Point defects in crystals that contain gallium: defect formation energy and outward shift of the neighbours

Below are r2SCAN results for 15 point defects in crystals that contain gallium. The calculations were run in VASP 6.6.1 and give the defect formation energy and outward shift of the neighbours of each crystal.

```
crystal,crystal structure,defect,defect formation energy (eV),mean outward shift of neighbours (Å)
Ga2InAs3,Pmm2,"Ga-on-In antisite, cell of 24 atoms",-0.16,-0.13
Ga2In3Sb2As3,R3m,"In-on-Sb antisite (next to 4 In), cell of 30 atoms",1.20,-0.03
GaIn4Sb3As2,R3m,"In-on-As antisite (site 2 of 2), cell of 30 atoms",1.90,0.09
Ga2SbAs,P3m1,"Sb-on-Ga antisite (next to 1 As and 3 Sb), cell of 36 atoms",2.19,0.25
Al3GaSbAs3,R3m,"As-on-Al antisite, cell of 32 atoms",2.27,0.12
GaBSb2,R3m,"Sb-on-Ga antisite, cell of 28 atoms",2.38,0.27
Ga5As3N2,Imm2,"Ga vacancy (next to 4 As), cell of 29 atoms",2.75,-0.35
Hf2GaSb3,P-4m2,"Sb-on-Hf antisite, cell of 24 atoms",3.53,0.11
GaInAs2,P-4m2,"In vacancy, cell of 31 atoms",3.62,-0.28
Al2Ga2SbAs2P,Fmm2,"Ga vacancy, cell of 31 atoms",3.64,-0.16
Ga5As3P2,Imm2,"As vacancy (site 1 of 2), cell of 29 atoms",3.81,-0.18
Al2GaAs3,Cm,"As vacancy (site 1 of 6), cell of 35 atoms",4.40,-0.22
Al5Ga3As8,Cm,"Al vacancy (site 4 of 4), cell of 31 atoms",4.43,-0.07
Al4Ga2PN5,P3m1,"P-on-Al antisite (site 4 of 4), cell of 36 atoms",5.92,0.11
ScGaN2,R-3m,"Sc vacancy, cell of 27 atoms",9.07,0.10
```

Defect formation energy and outward shift of the neighbours show no clear relation in this table. Of all crystals listed, the Sc vacancy in ScGaN2 has the highest defect formation energy (9.07 eV). The Ga-on-In antisite in Ga2InAs3 has the lowest defect formation energy (−0.16 eV). Each defect is neutral. The energies are computed with the pure elements as the source and sink of exchanged atoms.